Crystals of space group R3: calculated band gap and effective electron mass

I ran RPBE calculations in GPAW for 7 crystals of space group R3, and the table gives the band gap and effective electron mass that came out of them. The crystal structures used here had already been relaxed with PBEsol. Unlike the other columns, the mean atomic mass follows from the formula alone. Keep in mind that some of these crystals exist only on paper, and that these calculations do not show whether all of them can be made.

| crystal | mean atomic mass (u) | band gap (eV) | electron mass (mₑ) |
|---|---|---|---|
| Nb2PbO6 | 54.33 | 2.8 | 4.202 |
| ScAl2GaO6 | 26.46 | 4.9 | 0.469 |
| Mg2SiSnO6 | 29.14 | 3.7 | 0.390 |
| Al2GaInO6 | 33.45 | 3.2 | 0.314 |
| ScGa2InO6 | 39.52 | 2.9 | 0.300 |
| Cd2SiGeO6 | 42.15 | 2.2 | 0.246 |
| AlGaIn2O6 | 42.23 | 2.3 | 0.234 |

Crystals with a higher mean atomic mass mostly have a smaller band gap. Compare Nb2PbO6 with Cd2SiGeO6. Although Nb2PbO6 has the higher mean atomic mass, 54.33 u against 42.15 u, its band gap of 2.8 eV is larger than that of Cd2SiGeO6, 2.2 eV. The largest band gap in the table belongs to ScAl2GaO6, at 4.9 eV, and the smallest to Cd2SiGeO6, at 2.2 eV.